**Calculated band gap, density and volume per atom of crystals of three elements**

Below are the band gap, density and volume per atom of 16 crystals of three elements, as calculated using r2SCAN+D3(BJ) in the unnamed plane-wave code. Unlike the other columns, the mean atomic mass is fixed by the formula and not calculated.

\begin{tabular}{lrrrr}
\hline
crystal & band gap (eV) & density (g/cm³) & mean atomic mass (u) & volume per atom (Å³) \\
\hline
WMo2S6 (Cm) & 0.99 & 5.859 & 63.12 & 17.89 \\
Bi2Se2S (R-3m) & 0.62 & 7.212 & 121.59 & 28.00 \\
YTaO4 (P2/c) & 4.59 & 7.604 & 55.64 & 12.15 \\
PtSnSe4 (P3m1) & 0.28 & 7.232 & 104.95 & 24.10 \\
TaSnS4 (P-6m2) & 0.00 & 5.649 & 71.32 & 20.96 \\
Hf3WO8 (P-4m2) & 0.00 & 10.985 & 70.61 & 10.67 \\
MoTeSe (P-6m2) & 0.54 & 7.340 & 100.84 & 22.81 \\
Tl2GeTe (I-42d) & 0.00 & 7.302 & 152.25 & 34.62 \\
ReMoS4 (P-6m2) & 0.00 & 6.331 & 68.40 & 17.94 \\
AlIn3N4 (Pm) & 0.76 & 6.327 & 53.43 & 14.02 \\
WSnS4 (P-3m1) & 0.00 & 5.921 & 71.80 & 20.13 \\
Ga2InN3 (Cmc2\_1) & 1.44 & 6.559 & 49.38 & 12.50 \\
ZrSnS4 (P-3m1) & 1.24 & 4.100 & 56.36 & 22.83 \\
Si2SeS3 (P-3m1) & 1.34 & 3.369 & 38.55 & 19.00 \\
Bi2TeSe2 (R3m) & 0.64 & 7.569 & 140.70 & 30.87 \\
Ta3SbO10 (Pmm2) & 2.11 & 7.156 & 58.90 & 13.67 \\
\hline
\end{tabular}

The volume per atom ranges from 10.67 Å³ for Hf3WO8 to 34.62 Å³ for Tl2GeTe. On the whole, crystals with a larger volume per atom also have a higher mean atomic mass. Si2SeS3 and Hf3WO8 are an exception: the volume per atom of Si2SeS3 is larger (19.00 Å³ against 10.67 Å³), but its mean atomic mass of 38.55 u is lower than that of Hf3WO8 (70.61 u). For the 3 entries that contain tellurium, the mean volume per atom is 29.43 Å³. The remaining entries have a mean of 17.99 Å³.